## The c-axis thermal expansion coefficient at 300 K and minimum direct gap of crystals that contain oxygen

Calculated c-axis thermal expansion coefficient at 300 K and minimum direct gap are given for 10 crystals that contain oxygen. The calculations were done with r2SCAN in VASP 6.6.1.

| crystal | c-axis thermal expansion coefficient at 300 K (×10⁻⁶/K) | minimum direct gap (eV) |
|---|---|---|
| SiO2 (I-42d) | −2 | 6.526 |
| CaHgO2 (R-3m) | 2 | 3.318 |
| BeO (P4_2/mnm) | 3 | 8.078 |
| MgHgO2 (R-3m) | 4 | 2.791 |
| Al2O3 (R-3c) | 6 | 7.183 |
| TiO2 (I4_1/amd) | 7 | 2.822 |
| SiO2 (P3_221) | 8 | 6.877 |
| ZrO2 (P4_2/nmc) | 13 | 4.676 |
| HfO2 (P4_2/nmc) | 13 | 5.368 |
| La2O3 (P-3m1) | 17 | 4.363 |

No clear tendency links the minimum direct gap to the c-axis thermal expansion coefficient at 300 K in these data. At the top of the range in c-axis thermal expansion coefficient at 300 K stands La2O3, with 17 ×10⁻⁶/K. At the bottom stands SiO2 (I-42d), with -2 ×10⁻⁶/K.